# Results for crystals of three elements: longitudinal speed of sound, net spin moment per atom and shear modulus

The following table holds the longitudinal speed of sound, net spin moment per atom and shear modulus of 7 crystals of three elements. Each value was obtained from an r2SCAN calculation in VASP 6.6.1.

| crystal | structure | longitudinal speed of sound (km/s) | net moment per atom (μB) | shear modulus (GPa) |
|---|---|---|---|---|
| ScMn3S4 | Pm-3m | 6.29 | 1.750 | 51 |
| FeCo2Ge | Heusler | 6.28 | 1.500 | 103 |
| GdLuO3 | P3m1 | 4.79 | 1.400 | 46 |
| BaFeO3 | cubic perovskite | 6.65 | 0.799 | 97 |
| MnBe3Se4 | P-43m | 5.35 | 0.625 | 38 |
| ZrCo2Sn | Heusler | 5.60 | 0.500 | 87 |
| BaRuO3 | cubic perovskite | 6.41 | 0.452 | 95 |

As a rule, a higher longitudinal speed of sound goes with a higher shear modulus, though the rule need not hold for every pair. Compare BaRuO3 with FeCo2Ge. The longitudinal speed of sound is 6.41 km/s for BaRuO3 and 6.28 km/s for FeCo2Ge. The shear modulus, however, is 95 GPa for BaRuO3 and 103 GPa for FeCo2Ge, so it is lower for BaRuO3.

Similar longitudinal speeds of sound need not mean similar shear moduli. For ScMn3S4 and FeCo2Ge the longitudinal speed of sound is 6.29 km/s and 6.28 km/s, while the shear modulus is 51 GPa and 103 GPa. At 6.65 km/s, the longitudinal speed of sound of BaFeO3 is the highest in the table. At the other end stands GdLuO3, with 4.79 km/s.